## Calculated effective electron mass, minimum optical phonon frequency and static permittivity of crystals that contain chlorine

All entries in the table come from PBE+D3(BJ) calculations in VASP 6.6.1 and give the effective electron mass, minimum optical phonon frequency and static permittivity of 8 crystals that contain chlorine.

```
crystal             electron mass (mₑ)  min. optical phonon at Γ (cm⁻¹)  static relative permittivity
Mg2Br3Cl (P2/m)                    0.3                               51                             6
ZnCdCl4 (C2/m)                     0.4                               56                             9
BeBrCl (Ima2)                      0.4                               50                             4
CaMgCl4 (P2/m)                     0.5                               75                             6
YTeCl (P6_3mc)                     0.6                               35                            13
CdGeCl6 (R3)                       1.0                               49                             7
Al2Se2BrCl (Pmm2)                  1.2                               65                            14
HgH4C4N2Cl2 (C2/m)                 2.0                               58                             7
```

The highest minimum optical phonon frequency in the table belongs to CaMgCl4 (75 cm⁻¹), the lowest minimum optical phonon frequency to YTeCl (35 cm⁻¹). Within these crystals, the effective electron mass gives little guide to the minimum optical phonon frequency.